What follows is a table of Poisson's ratio, elastic constant C13 and minimum optical phonon frequency for 12 crystals that contain indium, computed with MACE 0.3.16 at the MACE-MPA-0 level.

| crystal | structure | Poisson's ratio | C13 (GPa) | min. optical phonon at Γ (cm⁻¹) |
|---|---|---|---|---|
| AlIn3O6 | R3 | 0.301 | 100.51 | 128 |
| AlInP2 | P-4m2 | 0.302 | 69.75 | 110 |
| Al4InN5 | R-3m | 0.225 | 83.27 | 110 |
| Eu2Al3In | R-3m | 0.139 | 18.53 | 88 |
| Ga3InB4O12 | R32 | 0.316 | 83.16 | 87 |
| Ga3In2P5 | R3m | 0.291 | 43.53 | 45 |
| Th2InH4 | I4/mcm | 0.265 | 64.81 | 41 |
| InB5Sb4P2 | P3m1 | 0.330 | 74.35 | 38 |
| InCdSbS | R3m | 0.334 | 26.97 | 37 |
| Sc2InCuO4 | P-6m2 | 0.323 | 66.66 | 36 |
| AlIn2TlSb4 | P-4m2 | 0.324 | 34.94 | 31 |
| In5Cu6Ag | P3m1 | 0.460 | 55.97 | 12 |

A higher minimum optical phonon frequency mostly goes together with a lower Poisson's ratio in this set, with some exceptions. One departure from this trend is AlIn3O6: its minimum optical phonon frequency of 128 cm⁻¹ is higher than that of Eu2Al3In (88 cm⁻¹), yet its Poisson's ratio, 0.301, is higher than the 0.139 of Eu2Al3In. In addition, the data set shows AlInP2 with a higher minimum optical phonon frequency than Th2InH4 (110 cm⁻¹ and 41 cm⁻¹, respectively), and AlInP2 still ends up with a higher Poisson's ratio, 0.302 as opposed to 0.265.